Below are 15 crystals that contain platinum. The columns give their formation energy, density and density of states near the Fermi level. These values come from r2SCAN calculations in the unnamed plane-wave code.

| crystal | formation energy (eV/atom) | density (g/cm³) | DOS within 0.2 eV of the Fermi level (states/eV per atom) |
|---|---|---|---|
| Co2NiPtSi4 (Pm) | −0.5220 | 8.0 | 0.21 |
| ThPt2Si2 (P4/nmm) | −1.1935 | 12.6 | 0.30 |
| Nb3Pt3Si2GeSn (Pm) | −0.4478 | 10.5 | 0.39 |
| SrPtSb (P-6m2) | −1.0846 | 8.3 | 0.47 |
| Ni3PtSi4 (Pm) | −0.5256 | 7.9 | 0.27 |
| Cu6PtRh (P-6m2) | −0.0433 | 11.4 | 0.52 |
| PtRu2 (Immm) | 0.0085 | 15.6 | 0.78 |
| CuPt2Mo2 (I4mm) | −0.1796 | 14.8 | 0.53 |
| PtRu (WC type) | 0.1336 | 17.0 | 1.32 |
| La2TiPtS6 (Fm-3m) | −1.4589 | 5.6 | 0.28 |
| PtRu9 (P-6m2) | 0.0048 | 13.4 | 0.84 |
| ZnAgPt2 (Pmmm) | −0.2851 | 15.4 | 0.32 |
| Pt2Bi3 (P6_3/mmc) | −0.2028 | 13.5 | 0.46 |
| LaGa3Pt (I4mm) | −0.9185 | 9.0 | 0.42 |
| CuPt (Pmmn) | −0.1136 | 15.8 | 0.76 |

The formation energy mostly grows with the density of states near the Fermi level. A few crystals may break this pattern. An exception: SrPtSb has a density of states near the Fermi level of 0.47 states/eV per atom, above the 0.32 states/eV per atom of ZnAgPt2. Its formation energy, −1.0846 eV/atom, is lower than the −0.2851 eV/atom of ZnAgPt2.